Computed values for crystals that contain nitrogen: volume per atom and density

For 10 crystals that contain nitrogen I computed the volume per atom and density with PBE. The calculations were carried out in the unnamed code, and the table summarizes the results. A note on the mass column. No calculation is needed for it. It comes from the chemical formula alone.

```
crystal       structure  volume per atom (Å³)  density (g/cm³)  mean atomic mass (u)
Ca5GeN2            Cmmm                 21.98            2.843                    38
Ni3N2            P6/mmm                 13.36            5.073                    41
RbPd4N3            P4mm                 23.44            4.899                    69
HfTi5N6           P-3m1                  9.96            6.971                    42
Ta3BN3             I4mm                 11.79           11.981                    85
SiN              P4/nmm                 12.57            2.781                    21
ZrZn6In3N5O5         P1                 13.96            5.817                    49
La3N              Im-3m                 24.67            7.247                   108
Ni2N             rutile                  9.83            7.397                    44
Mn3AlN4           I-42m                  9.94            5.174                    31
```

The density and the mean atomic mass tend to rise together in this table. A crystal with a higher density will most often have a higher mean atomic mass. A few may break the pattern. Not every pair follows the trend. For HfTi5N6 the density is 6.971 g/cm³ and the mean atomic mass is 42 u. For RbPd4N3 they are 4.899 g/cm³ and 69 u. So HfTi5N6 has the higher density, but its mean atomic mass is lower. Why is RbPd4N3 the less dense one? Its atoms are heavier, so mass does not explain it. The volume does. Each atom of RbPd4N3 occupies 23.44 Å³, against 9.96 Å³ in HfTi5N6. Start with the extremes. Ta3BN3 has the highest density in the table, at 11.981 g/cm³. SiN has the lowest, at 2.781 g/cm³.